The table lists the electron affinity, band gap and ionisation energy of 8 films with (100) faces, which I calculated with PBE0 in the unnamed plane-wave code. The calculations start from structures previously relaxed with r2SCAN.

```json
[
  {"crystal": "FeAs2(100)", "crystal structure": "Pnnm", "film": "7.9 Å", "electron affinity (eV)": 4.6, "band gap (eV)": 0.418, "ionisation energy (eV)": 5.1},
  {"crystal": "Ga2In3As5(100)", "crystal structure": "Imm2", "film": "8.4 Å", "electron affinity (eV)": 3.4, "band gap (eV)": 2.255, "ionisation energy (eV)": 5.7},
  {"crystal": "MgCdHg3S5(100)", "crystal structure": "Imm2", "film": "8.3 Å", "electron affinity (eV)": 4.0, "band gap (eV)": 2.700, "ionisation energy (eV)": 6.7},
  {"crystal": "In3AsP2(100)", "crystal structure": "Imm2", "film": "4.2 Å", "electron affinity (eV)": 3.0, "band gap (eV)": 3.081, "ionisation energy (eV)": 6.1},
  {"crystal": "ZrSO(100)", "crystal structure": "P4/nmm", "film": "10.7 Å", "electron affinity (eV)": 3.8, "band gap (eV)": 3.111, "ionisation energy (eV)": 6.9},
  {"crystal": "GaAlN2(100)", "crystal structure": "P-4m2", "film": "4.7 Å", "electron affinity (eV)": 3.1, "band gap (eV)": 3.275, "ionisation energy (eV)": 6.4},
  {"crystal": "Sr2GaSbO6(100)", "crystal structure": "I4/m", "film": "11.0 Å", "electron affinity (eV)": 4.1, "band gap (eV)": 3.323, "ionisation energy (eV)": 7.4},
  {"crystal": "SrBiClO2(100)", "crystal structure": "Cmcm", "film": "11.4 Å", "electron affinity (eV)": 3.6, "band gap (eV)": 3.582, "ionisation energy (eV)": 7.2}
]
```

SrBiClO2(100) has the largest band gap in the table (3.582 eV), and FeAs2(100) has the smallest band gap (0.418 eV). Crystals with a larger band gap mostly have a higher ionisation energy as well. In3AsP2(100) and MgCdHg3S5(100) go against this. In3AsP2(100) has the larger band gap of the two (3.081 eV against 2.700 eV), but its ionisation energy of 6.1 eV is lower than the 6.7 eV of MgCdHg3S5(100). For the 3 crystals that contain arsenic, the band gap averages 1.918 eV, while the others average 3.198 eV.